The maximum atomic spin moment and density of states near the Fermi level of films with (111) faces

The table below lists the maximum atomic spin moment and density of states near the Fermi level of 8 films with (111) faces, all of which I calculated with PBEsol in FLEUR MaX-R8.1. The crystal structures used here had already been relaxed with PBE.

| crystal | crystal structure | film | max. spin moment of an atom (μB) | DOS within 0.2 eV of the Fermi level (states/eV per atom) |
|---|---|---|---|---|
| MnZn3(111) | Cu3Au type | 4.4 Å | 3.400 | 0.6 |
| Fe3Pt2Os3(111) | – | 9 Å, Os at the surface | 2.477 | 1.1 |
| MnNi3(111) | Cu3Au type | 8.2 Å | 3.564 | 1.1 |
| Fe3Pd(111) | Cu3Au type | 8.6 Å | 2.891 | 1.2 |
| Ni3Au3Pd2(111) | – | 8 Å, Au at the surface | 0.772 | 1.2 |
| Co3Ru2(111) | – | 10 Å, Ru at the surface | 1.601 | 1.4 |
| Ni2Pd(111) | – | 12 Å, Pd at the surface | 0.762 | 1.5 |
| Ni3Pd(111) | – | 8 Å, Ni at the surface | 0.773 | 1.8 |

At the top of the range for maximum atomic spin moment is MnNi3(111) with 3.564 μB, and at the bottom is Ni2Pd(111) with 0.762 μB. As far as I can see, the density of states near the Fermi level tends to be lower where the maximum atomic spin moment is larger, with some exceptions.

An example that breaks the pattern is Co3Ru2(111) compared with Ni3Au3Pd2(111). Its maximum atomic spin moment (1.601 μB) is larger than that of Ni3Au3Pd2(111) (0.772 μB), and still its density of states near the Fermi level (1.4 states/eV per atom) is higher than the 1.2 states/eV per atom of Ni3Au3Pd2(111). Ni3Au3Pd2(111) and Ni3Pd(111) have nearly the same maximum atomic spin moment (0.772 μB and 0.773 μB), but their densities of states near the Fermi level are clearly different, at 1.2 states/eV per atom and 1.8 states/eV per atom.